**Calculated lattice parameter a and density of crystals of space group P4/mmm that contain cobalt**

Listed below are the lattice parameter a and density of 8 crystals of space group P4/mmm that contain cobalt. The numbers come from calculations with AM05 as the method and SIESTA as the code. The column of mean atomic mass comes from the formula, not from the calculations.

| crystal | a (Å) | mean atomic mass (u) | density (g/cm³) |
|---|---|---|---|
| TaAlCo2 | 2.777 | 81.4 | 10.8 |
| Fe4Co3Pt | 2.735 | 74.4 | 10.7 |
| Fe4Co3Pd | 2.735 | 63.3 | 9.1 |
| NbAlCo2 | 2.769 | 59.4 | 7.9 |
| Fe4Co3Ni | 2.812 | 57.4 | 8.7 |
| MnFe4Co3 | 2.783 | 56.9 | 8.7 |
| AlGaCo2 | 2.841 | 53.6 | 7.8 |
| KCoF3 | 4.046 | 31.0 | 3.9 |

Crystals with a higher mean atomic mass tend to have a smaller lattice parameter a. TaAlCo2 and Fe4Co3Pd go against this tendency: TaAlCo2 has the higher mean atomic mass (81.4 u against 63.3 u), yet its lattice parameter a is larger, 2.777 Å against 2.735 Å.